Results for point defects in crystals that contain oxygen: distance to the site's neighbours, change in volume per atom and maximum gap near the Fermi level

This table collects calculated values of distance to the site's neighbours, change in volume per atom and maximum gap near the Fermi level for 14 point defects in crystals that contain oxygen. The calculations used PBEsol as implemented in Quantum ESPRESSO 7.5.

\begin{tabular}{lrrrrr}
\hline
crystal & crystal structure & defect & mean distance to neighbours (Å) & change in volume (\%) & max. gap near the Fermi level (eV) \\
\hline
BaCu2O2 & I4\_1/amd & 12.5\% H & 1.6177 & -0.1 & 1.376 \\
Y2Si2O7 & C2/m & Al-doped, cell of 33 atoms & 1.7542 & 1.6 & 4.726 \\
Cu2O & Pn-3m & 12.5\% N & 1.7889 & -0.4 & 0.600 \\
In2Ge2O7 & C2/m & N-doped, cell of 33 atoms & 1.8231 & 0.4 & 1.077 \\
AlAgSiO4 & I-4 & Sn-doped, cell of 35 atoms & 2.0486 & 3.3 & 1.233 \\
MgZnO2 & R-3m & Ga-doped, cell of 28 atoms & 2.0808 & 1.8 & 2.344 \\
LiNbO2 & P6\_3/mmc & N-doped, cell of 32 atoms & 2.0846 & 0.7 & 1.295 \\
ZrO2 & rutile & Hf-doped, cell of 24 atoms & 2.0861 & -0.2 & 3.631 \\
AlGa3O6 & R3 & 8.33\% Sn & 2.1186 & 3.3 & 2.865 \\
Mg2Zn3O5 & I-4m2 & 10\% F & 2.1311 & 2.9 & 0.916 \\
ZnCdSn2O6 & R3 & In-doped, cell of 40 atoms & 2.1728 & 0.1 & 1.227 \\
NaCrO2 & R-3m & F-doped, cell of 28 atoms & 2.2371 & 1.9 & 0.846 \\
AlAgO2 & P6\_3/mmc & S-doped, cell of 32 atoms & 2.2451 & 4.0 & 1.501 \\
LaAlO3 & R-3c & 12.5\% Sr & 2.7134 & -0.1 & 4.009 \\
\hline
\end{tabular}

The maximum gap near the Fermi level does not follow the distance to the site's neighbours in any evident way. The maximum gap near the Fermi level is largest for Al-doped Y2Si2O7 (4.726 eV). It is smallest for Cu2O with 12.5% N (0.600 eV). AlGa3O6 with 8.33% Sn and Mg2Zn3O5 with 10% F match closely in distance to the site's neighbours, at 2.1186 Å and 2.1311 Å respectively. Their maximum gaps near the Fermi level, 2.865 eV and 0.916 eV, do not.